# Calculated density of states near the Fermi level, formation energy, density and mean nearest-neighbour distance for crystals that contain cadmium

Below are 7 crystals that contain cadmium, each with its density of states near the Fermi level, formation energy, density and mean nearest-neighbour distance as calculated with r2SCAN in the unnamed plane-wave code.

```
crystal   structure  DOS within 0.2 eV of the Fermi level (states/eV per atom)  formation energy (eV/atom)  density (g/cm³)  mean nearest-neighbour distance (Å)
LaCdNiSi       Cmmm                                                       0.63                       −0.52             6.85                               2.5770
Ti3CdC        Pm-3m                                                       0.66                       −0.55             5.91                               2.2861
ThCd3      P6_3/mmc                                                       0.48                       −0.19             9.51                               3.1123
CdSn4Te5         I4                                                       0.07                       −0.29             6.48                               3.1053
CdAg5Sn2       Pmm2                                                       0.23                        0.03             9.48                               2.9533
CdAg5Ge2       Pmm2                                                       0.25                        0.12             9.25                               2.8584
ScCdGe       P6_3mc                                                       0.43                       −0.37             6.47                               2.7964
```

The formation energy ranges from −0.55 eV/atom for Ti3CdC up to 0.12 eV/atom for CdAg5Ge2. Crystals with a higher density mostly have a higher formation energy too. ThCd3 and CdAg5Ge2 go against this. ThCd3 has the higher density, 9.51 g/cm³ to 9.25 g/cm³, while its formation energy of −0.19 eV/atom is lower than the 0.12 eV/atom of CdAg5Ge2.